Point defects in crystals that contain copper: distance to the site's neighbours, substitution energy and change in volume per atom

For 6 point defects in crystals that contain copper, the table gives the distance to the site's neighbours, substitution energy and change in volume per atom obtained from SOGGA calculations in VASP.

```
crystal	crystal structure	defect	mean distance to neighbours (Å)	substitution energy (eV)	change in volume (%)
CuScO2	P6_3/mmc	Hf-doped, cell of 32 atoms	2.0848	1.50	0.45
In2CuAsSe2	I-4m2	Br-doped, cell of 30 atoms	2.7847	0.57	1.97
InCuSe2	I-42d	Be-doped, cell of 32 atoms	2.2466	0.06	-0.35
CaCuO2	P4/mmm	Sc-doped, cell of 32 atoms	2.3044	-1.50	-1.21
Cu2ZnSnSe4	I-4	Lu-doped, cell of 32 atoms	2.6484	-2.10	0.28
Cu2GeO4	I4_1/amd	Si-doped, cell of 28 atoms	1.6565	-3.01	-0.97
```

Of all entries, Hf-doped CuScO2 shows the highest substitution energy and Si-doped Cu2GeO4 the lowest, with 1.50 eV and -3.01 eV respectively. Where the change in volume per atom is larger, the substitution energy is usually higher too. Compare Br-doped In2CuAsSe2 and Hf-doped CuScO2. Although the change in volume per atom of Br-doped In2CuAsSe2 is larger (1.97 % against 0.45 %), its substitution energy (0.57 eV) is lower than the 1.50 eV of Hf-doped CuScO2. For the defects, which are neutral, the energies assume that atoms are exchanged with the pure elements.